**Calculated mean nearest-neighbour distance and formation energy for crystals that contain zinc**

For 9 crystals that contain zinc, the mean nearest-neighbour distance and formation energy were calculated with PBE+D3(BJ), using SIESTA. The results are given in the following table.

| crystal | structure | mean nearest-neighbour distance (Å) | formation energy (eV/atom) |
|---|---|---|---|
| MgZnSiGeO6 | R3 | 1.8622 | -2.169 |
| MgZn3O4 | P-43m | 1.9816 | -1.890 |
| MgZn6O7 | Imm2 | 1.9870 | -1.629 |
| CaZn6CdS8 | P-42m | 2.3925 | -0.964 |
| ZnS | wurtzite | 2.3441 | -0.866 |
| MgZn3TeS3 | P3m1 | 2.3998 | -0.824 |
| Zn3AlGaN4 | Cc | 1.8964 | -0.376 |
| MgZn3Te4 | Pmm2 | 2.6854 | -0.353 |
| Cu2ZnSnSe4 | I-4 | 2.4561 | -0.258 |

The formation energy ranges from -2.169 eV/atom for MgZnSiGeO6 to -0.258 eV/atom for Cu2ZnSnSe4. In general, the formation energy is higher where the mean nearest-neighbour distance is larger. Compared with Zn3AlGaN4, CaZn6CdS8 has a larger mean nearest-neighbour distance, 2.3925 Å against 1.8964 Å. Its formation energy, however, is lower: -0.964 eV/atom against -0.376 eV/atom. Averaged over the 3 crystals that contain oxygen, the formation energy is -1.896 eV/atom, against -0.607 eV/atom for the remaining crystals.